The table lists the minimum optical phonon frequency, volume per atom and maximum zone-centre phonon frequency without LO shift of 13 crystals of two elements, calculated with HSE06 in the unnamed plane-wave code.

```
crystal  structure  min. optical phonon at Γ (cm⁻¹)  volume per atom (Å³)  max. phonon at Γ, no LO shift (cm⁻¹)
VS       NiAs type                            180.2                 12.87                                   407
V3W          Fm-3m                            200.4                 13.72                                   282
MoP       P6_3/mmc                            122.2                 14.10                                   466
Rh7Sn        Fm-3m                            108.3                 14.16                                   259
Cu3Sn         Pmmn                             89.1                 14.42                                   206
Ga3Cu2       P-3m1                             83.5                 15.43                                   223
NbAu3       P4/mmm                             65.5                 17.41                                   199
TiGe     NiAs type                            162.6                 17.70                                   322
HfSe       WC type                            217.0                 19.20                                   221
AlHg2       I4/mmm                             26.3                 21.62                                   167
BaO       P6_3/mmc                             82.3                 24.67                                   251
InP       wurtzite                             55.9                 25.69                                   336
SnSe2        I-42d                             41.9                 33.54                                   247
```

- A larger volume per atom tends to go with a lower minimum optical phonon frequency.
- HfSe breaks the pattern relative to Rh7Sn. Its volume per atom is larger (19.20 Å³ against 14.16 Å³), and still its minimum optical phonon frequency is higher (217.0 cm⁻¹ against 108.3 cm⁻¹).
- Nearly equal volumes per atom, 17.41 Å³ for NbAu3 and 17.70 Å³ for TiGe, come with minimum optical phonon frequencies that differ clearly, 65.5 cm⁻¹ and 162.6 cm⁻¹.